### A comparison of degree of spin polarisation near the Fermi level and maximum atomic spin moment across crystals that contain iron

For 15 crystals that contain iron, we collect here the degree of spin polarisation near the Fermi level and maximum atomic spin moment as obtained from LDA calculations carried out in SIESTA. All calculations start from crystal structures that were first relaxed with PBEsol.

| crystal | structure | degree of spin polarisation (%) | max. spin moment of an atom (μB) |
|---|---|---|---|
| Fe6Ru | C2/m | 22 | 2.3 |
| Fe4Pd | Fmmm | 4 | 2.6 |
| FePt | P4/mmm | 36 | 2.8 |
| BiFeO3 | R3c | 65 | 2.7 |
| Fe4Co | Fmmm | 3 | 2.3 |
| Fe2Co | Fmmm | 29 | 2.4 |
| FeSe | NiAs type | 39 | 1.8 |
| FePdPt2 | P4/mmm | 41 | 3.2 |
| Mn3Cd2Fe3 | P-6m2 | 51 | 1.9 |
| Fe3NiPt3Ir | P2/m | 25 | 2.9 |
| FeNiSbBr | P3m1 | 64 | 2.2 |
| MnFePdPt | Cmmm | 37 | 3.4 |
| FeCo2Ni | P3m1 | 38 | 2.2 |
| Fe2CoNi2 | R-3m | 23 | 2.2 |
| FeNi6Sb | P4/mmm | 46 | 2.8 |

- Knowing the maximum atomic spin moment of a crystal in this set says little about its degree of spin polarisation near the Fermi level.
- If we separate the 4 crystals that contain cobalt from the rest, their mean degree of spin polarisation near the Fermi level is 23 %, against 39 % for the others.
- In terms of degree of spin polarisation near the Fermi level, the table spans from Fe4Co, at 3 %, up to BiFeO3, at 65 %.